Calculated density and minimum direct gap for crystals of space group Cm that contain sulfur

PBE+D3 calculations in CP2K gave the density and minimum direct gap listed here for 7 crystals of space group Cm that contain sulfur.

```
crystal      density (g/cm³)  minimum direct gap (eV)
Cd2SbPS6                4.03                    1.393
Sn4SeS7                 4.53                    1.090
Zn2Cd2Te3S              5.48                    0.442
Zn3CdHg2S6              5.57                    0.766
InBi2SbS6               5.63                    0.895
Sb4Te3Se2S              5.90                    0.162
Bi6Te4Se3S2             7.35                    0.208
```

The highest density was found for Bi6Te4Se3S2, at 7.35 g/cm³. The lowest density was that of Cd2SbPS6, at 4.03 g/cm³. On the whole, a higher density went with a smaller minimum direct gap in this table. InBi2SbS6 and Zn2Cd2Te3S did not fit the tendency. InBi2SbS6 had the higher density, 5.63 g/cm³ against 5.48 g/cm³, and still the larger minimum direct gap, 0.895 eV against 0.442 eV. A mean density of 6.24 g/cm³ was found for the 3 crystals that contain tellurium, and of 4.94 g/cm³ for the others.